## Calculated bulk modulus, density and estimated Vickers hardness for crystals that contain arsenic

This table holds calculated values of bulk modulus, density and estimated Vickers hardness for 11 crystals that contain arsenic. The calculations used PET-OMat-S and were run in UPET.

\begin{tabular}{lrrrr}
\hline
crystal & structure & bulk modulus (GPa) & density (g/cm³) & estimated Vickers hardness (GPa) \\
\hline
Al2GaAsP2 & Imm2 & 74 & 3.3 & 6.7 \\
GaInBAs3 & Imm2 & 70 & 5.3 & 5.8 \\
Al6As5P & P3m1 & 70 & 3.4 & 6.2 \\
AlGa2InAsP3 & Pm & 68 & 4.1 & 5.9 \\
Al2In4As3P3 & Cm & 59 & 4.5 & 4.7 \\
Al2SbAs & C222 & 57 & 3.9 & 5.1 \\
AlInAs2 & R3m & 56 & 4.6 & 4.6 \\
Ga2InAs3 & Imm2 & 55 & 5.2 & 4.7 \\
AlIn2As3 & I-4m2 & 54 & 4.9 & 4.4 \\
Ga3InSb3As & Amm2 & 44 & 5.3 & 3.9 \\
Ga2In4Sb3As3 & Pmn2\_1 & 44 & 5.3 & 3.6 \\
\hline
\end{tabular}

The bulk modulus and the estimated Vickers hardness tend to move together. Where the bulk modulus is higher, the estimated Vickers hardness is mostly higher too. GaInBAs3 and AlGa2InAsP3 go against this tendency. GaInBAs3 has the higher bulk modulus (70 GPa against 68 GPa), yet its estimated Vickers hardness, 5.8 GPa, is lower than that of AlGa2InAsP3, 5.9 GPa.